**Table of minimum optical phonon frequency, maximum zone-centre phonon frequency without LO shift, density and mean nearest-neighbour distance for crystals that contain sulfur**

Below are 14 crystals that contain sulfur with their minimum optical phonon frequency, maximum zone-centre phonon frequency without LO shift, density and mean nearest-neighbour distance. The values come from calculations with PET-OMat-S, run in UPET.

```
crystal       structure  min. optical phonon at Γ (cm⁻¹)  max. phonon at Γ, no LO shift (cm⁻¹)  density (g/cm³)  mean nearest-neighbour distance (Å)
MgMnSeS            Pmm2                               81                                   311              3.3                                 2.47
Hg2SeS              R3m                               24                                   225              7.4                                 2.63
Zn2SeS              R3m                               61                                   285              4.6                                 2.39
Zn4Hg2Te4SeS         C2                               23                                   239              6.1                                 2.59
BeHgS2             P3m1                               64                                   580              5.7                                 2.21
Mg5SeS4             R3m                               42                                   396              2.3                                 2.48
HfTiS4               Pc                               78                                   374              5.2                                 2.45
CaCd2S3            Cmmm                             -112                                   311              4.0                                 2.61
GePbSeS            Pmm2                              -98                                   229              6.1                                 2.74
Cd2SeS           P4/mmm                               31                                   188              6.2                                 2.81
Li12Sc4SO11        Amm2                             -131                                   671              2.3                                 1.97
CsLi2CuS2         P-6m2                             -200                                   299              3.3                                 2.90
Ge2TeS               Pm                               66                                   255              4.7                                 2.56
Zn3HgSe2S2         Pmm2                               33                                   297              5.5                                 2.43
```

CsLi2CuS2 and Zn3HgSe2S2 have nearly the same maximum zone-centre phonon frequency without LO shift, 299 cm⁻¹ and 297 cm⁻¹. Their density differs clearly, 3.3 g/cm³ against 5.5 g/cm³. In general, the higher the maximum zone-centre phonon frequency without LO shift, the lower the density. One exception is BeHgS2 against CsLi2CuS2. BeHgS2 has the higher maximum zone-centre phonon frequency without LO shift (580 cm⁻¹ against 299 cm⁻¹), but its density is higher: 5.7 g/cm³ against 3.3 g/cm³. The table can be split by whether the crystals contain mercury. The 4 that do have a mean density of 6.2 g/cm³. The others have a mean of 4.2 g/cm³.

The phonon table gives imaginary frequencies with a minus sign. A structure with such a frequency is not stable in this form.